We calculated the density of states near the Fermi level, work function, maximum atomic spin moment and surface energy of 10 films with (100) faces with PBEsol, using Quantum ESPRESSO, and list them in the table.

| crystal | crystal structure | film | DOS within 0.2 eV of the Fermi level (states/eV per atom) | work function (eV) | max. spin moment of an atom (μB) | surface energy (J/m²) |
|---|---|---|---|---|---|---|
| NaNiO2(100) | C2/m | 10.0 Å | 0.3 | 5.2 | 0.66 | 0.95 |
| RbMnTe2(100) | I-4m2 | 6.5 Å | 0.4 | 3.8 | 3.97 | 0.41 |
| NbVO4(100) | P-42_1m | 4.7 Å | 0.5 | 5.0 | 1.29 | 1.10 |
| FeCoB2(100) | Pmn2_1 | 4.5 Å | 0.6 | 5.2 | 1.73 | 3.44 |
| LaFeGe3(100) | I4mm | 8.6 Å | 0.7 | 4.0 | 2.01 | 1.26 |
| TlFeNiS2(100) | I-4m2 | 3.7 Å | 0.9 | 4.7 | 2.01 | 0.61 |
| MnCoAs(100) | Pmm2 | 8.8 Å | 0.9 | 4.3 | 3.27 | 1.57 |
| Fe2Co5(100) | C2/m | 4.1 Å | 0.9 | 4.6 | 2.77 | 2.70 |
| Mn2RuGe(100) | Ama2 | 6.1 Å | 1.0 | 4.7 | 3.04 | 2.32 |
| CoPd(100) | Pmmn | 6.6 Å | 1.1 | 4.6 | 2.10 | 2.15 |

The largest maximum atomic spin moment belongs to RbMnTe2(100) (3.97 μB) and the smallest to NaNiO2(100) (0.66 μB). Crystals with a larger work function tend to have a smaller maximum atomic spin moment. Mn2RuGe(100) and LaFeGe3(100) provide a counterexample. The work function of Mn2RuGe(100) is larger (4.7 eV against 4.0 eV), but the maximum atomic spin moment of Mn2RuGe(100) is larger (3.04 μB against 2.01 μB).